### Crystals that contain tin compared by shear modulus, minimum optical phonon frequency and bulk modulus

The table lists the shear modulus, minimum optical phonon frequency and bulk modulus of 14 crystals that contain tin. All values were calculated with PET-OMat-S in UPET.

```json
[
  {"crystal": "Cs2SnPbI6", "structure": "P4/m", "shear modulus (GPa)": 6.10, "min. optical phonon at Γ (cm⁻¹)": -48.4, "bulk modulus (GPa)": 15},
  {"crystal": "Ge5SnTe4Se2", "structure": "Cm", "shear modulus (GPa)": 17.72, "min. optical phonon at Γ (cm⁻¹)": 34.8, "bulk modulus (GPa)": 30},
  {"crystal": "TiSn3Se2S6", "structure": "C2", "shear modulus (GPa)": 23.09, "min. optical phonon at Γ (cm⁻¹)": 48.7, "bulk modulus (GPa)": 37},
  {"crystal": "HfSnS4", "structure": "Imma", "shear modulus (GPa)": 24.40, "min. optical phonon at Γ (cm⁻¹)": 37.2, "bulk modulus (GPa)": 37},
  {"crystal": "Ge4Sn3Se7", "structure": "C2/m", "shear modulus (GPa)": 28.79, "min. optical phonon at Γ (cm⁻¹)": -81.5, "bulk modulus (GPa)": 43},
  {"crystal": "Si5Sn2Pb", "structure": "Cmm2", "shear modulus (GPa)": 30.14, "min. optical phonon at Γ (cm⁻¹)": 45.1, "bulk modulus (GPa)": 57},
  {"crystal": "Y2InPdSn4", "structure": "P4/mmm", "shear modulus (GPa)": 18.87, "min. optical phonon at Γ (cm⁻¹)": 46.4, "bulk modulus (GPa)": 65},
  {"crystal": "InNiSn", "structure": "half-Heusler", "shear modulus (GPa)": 34.57, "min. optical phonon at Γ (cm⁻¹)": 133.4, "bulk modulus (GPa)": 78},
  {"crystal": "Si4Ge3SnC2", "structure": "Cm", "shear modulus (GPa)": 56.20, "min. optical phonon at Γ (cm⁻¹)": 60.1, "bulk modulus (GPa)": 95},
  {"crystal": "Co3Ag3Sn2", "structure": "R-3m", "shear modulus (GPa)": 24.75, "min. optical phonon at Γ (cm⁻¹)": 58.3, "bulk modulus (GPa)": 102},
  {"crystal": "CoCuAgSn", "structure": "Pmmm", "shear modulus (GPa)": 34.69, "min. optical phonon at Γ (cm⁻¹)": 70.8, "bulk modulus (GPa)": 116},
  {"crystal": "MnCr3GaSn", "structure": "P4mm", "shear modulus (GPa)": 55.03, "min. optical phonon at Γ (cm⁻¹)": 99.9, "bulk modulus (GPa)": 151},
  {"crystal": "Ni3Pd3Sn2", "structure": "Pm", "shear modulus (GPa)": 39.38, "min. optical phonon at Γ (cm⁻¹)": 78.0, "bulk modulus (GPa)": 154},
  {"crystal": "TaSi2SnC2", "structure": "P3m1", "shear modulus (GPa)": 40.70, "min. optical phonon at Γ (cm⁻¹)": 67.5, "bulk modulus (GPa)": 159}
]
```

For minimum optical phonon frequency, InNiSn stands at the top with 133.4 cm⁻¹. Ge4Sn3Se7 stands at the bottom with −81.5 cm⁻¹. The minimum optical phonon frequency largely follows the bulk modulus. Crystals with a higher bulk modulus mostly show a higher minimum optical phonon frequency. An exception is TaSi2SnC2. Its bulk modulus of 159 GPa is higher than the 78 GPa of InNiSn. Its minimum optical phonon frequency of 67.5 cm⁻¹ is lower than the 133.4 cm⁻¹ of InNiSn. The 3 crystals that contain selenium have a mean minimum optical phonon frequency of 0.7 cm⁻¹. The others have a mean of 58.9 cm⁻¹. Imaginary phonon frequencies appear in the table as negative numbers. Their presence means that this form of the structure is not stable.